### Crystals of space group P4/nmm that contain tellurium and their calculated lattice parameter a, elastic constant C12, elastic constant C33 and shear modulus

The table below collects the lattice parameter a, elastic constant C12, elastic constant C33 and shear modulus of 6 crystals of space group P4/nmm that contain tellurium, all of which were calculated at the PET-OMat-S level with UPET.

| crystal | a (Å) | C12 (GPa) | C33 (GPa) | shear modulus (GPa) |
|---|---|---|---|---|
| KNaTe | 5.0792 | 5 | 27.1 | 9 |
| SmBiTe | 4.4435 | 53 | 82.7 | 27 |
| ThInTe | 4.3563 | 69 | 83.7 | 29 |
| ThAsTe | 4.3090 | 45 | 111.5 | 37 |
| ThBiTe | 4.5357 | 68 | 113.9 | 27 |
| ThSbTe | 4.4519 | 66 | 118.2 | 34 |

On the whole, the lattice parameter a and the shear modulus move in opposite directions: where the lattice parameter a is larger, the shear modulus is usually lower. One pair that goes against it is ThSbTe and SmBiTe. Although ThSbTe has the larger lattice parameter a, 4.4519 Å compared with 4.4435 Å, its shear modulus of 34 GPa is higher than the 27 GPa of SmBiTe. The shear modulus drops at each step through ThAsTe 37 GPa, ThSbTe 34 GPa, ThBiTe 27 GPa, a series in which only one element moves down its group.